The table lists the calculated density of states near the Fermi level and volume per atom of 7 crystals that contain hafnium. All values were obtained with WC in SIESTA.

```
crystal,structure,DOS within 0.2 eV of the Fermi level (states/eV per atom),volume per atom (Å³)
HfZn2,cubic Laves,1.122,15.556
HfWS5,I4mm,0.479,34.214
Hf2Ti3N5,C2/m,0.398,10.332
Hf3Ti3C4,P3m1,0.396,13.684
HfZn3,I4/mmm,0.313,15.343
Sr2HfNbO6,P4/mmm,0.231,13.434
HfNbB4,P6/mmm,0.226,9.466
```

- In general, a higher density of states near the Fermi level is accompanied by a larger volume per atom.
- This trend is not followed by Hf2Ti3N5 and HfZn3. For Hf2Ti3N5, the density of states near the Fermi level is 0.398 states/eV per atom and the volume per atom is 10.332 Å³, while for HfZn3 they are 0.313 states/eV per atom and 15.343 Å³. Thus the density of states near the Fermi level of Hf2Ti3N5 is higher, but its volume per atom is smaller.
- The volume per atom is largest for HfWS5 (34.214 Å³) and smallest for HfNbB4 (9.466 Å³).